**Calculated minimum direct gaps for crystals of three elements**

Using GPAW 26.7.0 with r2SCAN, the minimum direct gaps were calculated for 10 crystals of three elements. The table shows the results. The crystal structures were relaxed beforehand with PBE, a different method from the one used for these values. Unlike the other columns, the mean atomic mass is not calculated but taken from the formula.

```
crystal                    mean atomic mass (u)  minimum direct gap (eV)
TiSi5C6 (P31m)                             21.7                     2.20
Mg4ZnSe5 (I4/m)                            55.7                     1.86
Al3BN4 (P-43m)                             18.5                     4.00
HfAg4S4 (I-42m)                            82.0                     1.94
Si3SnO8 (Immm)                             27.6                     4.14
YTaO4 (Pbcn)                               55.6                     3.86
Zr2GeO6 (C222)                             39.0                     5.15
Li3BiTe4 (I-42m)                           92.5                     0.44
In2PCl (Pmn2_1)                            74.0                     0.69
TiSnO3 (cubic perovskite)                  42.9                     1.37
```

A larger minimum direct gap mostly goes with a lower mean atomic mass in this table. HfAg4S4 goes against this tendency. Its minimum direct gap is larger than that of TiSnO3 (1.94 eV against 1.37 eV), yet its mean atomic mass, 82.0 u, is higher than the 42.9 u of TiSnO3. Of all the crystals listed, Zr2GeO6 has the largest minimum direct gap (5.15 eV) and Li3BiTe4 the smallest (0.44 eV). The 4 crystals that contain oxygen have a mean minimum direct gap of 3.63 eV. For the others, the mean is 1.85 eV.